For 11 crystals that contain selenium, the lattice thermal conductivity at 300 K, volume per atom and band gap were computed with r2SCAN in the unnamed plane-wave code, and the results appear in the table.

<table>
<tr><th>crystal</th><th>structure</th><th>lattice thermal conductivity at 300 K (W/(m K))</th><th>volume per atom (Å³)</th><th>band gap (eV)</th></tr>
<tr><td>MgSe</td><td>P4_2/mnm</td><td>10.13</td><td>27.40</td><td>3.29</td></tr>
<tr><td>MgAg2SnSe4</td><td>I-42m</td><td>0.82</td><td>27.42</td><td>0.47</td></tr>
<tr><td>Zn3CdTe2Se2</td><td>P3m1</td><td>4.61</td><td>27.14</td><td>0.43</td></tr>
<tr><td>Zn4Te3Se</td><td>P-4m2</td><td>11.89</td><td>27.05</td><td>1.61</td></tr>
<tr><td>Cd2HgSe3</td><td>P3m1</td><td>1.60</td><td>29.08</td><td>0.30</td></tr>
<tr><td>Cd4Te2SeS</td><td>P3m1</td><td>3.47</td><td>31.02</td><td>0.58</td></tr>
<tr><td>MgCd3Te2Se2</td><td>P3m1</td><td>4.83</td><td>31.61</td><td>0.99</td></tr>
<tr><td>MgCdSeS</td><td>Pmm2</td><td>9.40</td><td>25.69</td><td>2.17</td></tr>
<tr><td>Cd5Te4Se</td><td>R3m</td><td>4.39</td><td>33.93</td><td>0.83</td></tr>
<tr><td>ZnCd2SeS2</td><td>Imm2</td><td>9.17</td><td>24.39</td><td>1.58</td></tr>
<tr><td>MgZnCd2Se4</td><td>Amm2</td><td>6.21</td><td>26.57</td><td>1.57</td></tr>
</table>

The lattice thermal conductivity at 300 K ranged from 0.82 W/(m K) for MgAg2SnSe4 to 11.89 W/(m K) for Zn4Te3Se. The band gap and the lattice thermal conductivity at 300 K tended to go up together in this table. The tendency did not hold for Cd4Te2SeS and Zn3CdTe2Se2. Although Cd4Te2SeS had the larger band gap, 0.58 eV against 0.43 eV, its lattice thermal conductivity at 300 K was lower (3.47 W/(m K) against 4.61 W/(m K)).